For 10 crystals of space group I-42d, the density, effective electron mass and minimum direct gap were calculated in GPAW 26.7.0 at the PBEsol level and are listed in the table.

\begin{tabular}{lrrr}
\hline
crystal & density (g/cm³) & electron mass (mₑ) & minimum direct gap (eV) \\
\hline
Al2GeSe & 3.6 & 0.325 & 1.3 \\
MgGeSb2 & 4.6 & 0.040 & 0.3 \\
ZrSe2 & 4.5 & 1.007 & 1.8 \\
SnO2 & 3.8 & 0.499 & 2.4 \\
NaGaS2 & 2.9 & 0.276 & 2.5 \\
Mg2SnO4 & 4.2 & 0.308 & 2.1 \\
CaSiAs2 & 3.9 & 0.454 & 1.2 \\
LiInSe2 & 4.5 & 0.205 & 1.6 \\
Mg2SiO4 & 3.0 & 0.396 & 4.7 \\
KGaS2 & 2.9 & 0.349 & 2.5 \\
\hline
\end{tabular}

The minimum direct gap mostly runs against the density. A crystal whose density is higher usually has a smaller minimum direct gap. Mg2SnO4 goes against this tendency. Its density is higher than that of Al2GeSe (4.2 g/cm³ against 3.6 g/cm³), yet its minimum direct gap is larger (2.1 eV against 1.3 eV). A further case is ZrSe2 against CaSiAs2: density of 4.5 g/cm³ for ZrSe2 and 3.9 g/cm³ for CaSiAs2, so ZrSe2 has the higher density, whereas the minimum direct gap of ZrSe2 is larger (1.8 eV against 1.2 eV). The 3 crystals that contain selenium have a mean density of 4.2 g/cm³, the others one of 3.6 g/cm³.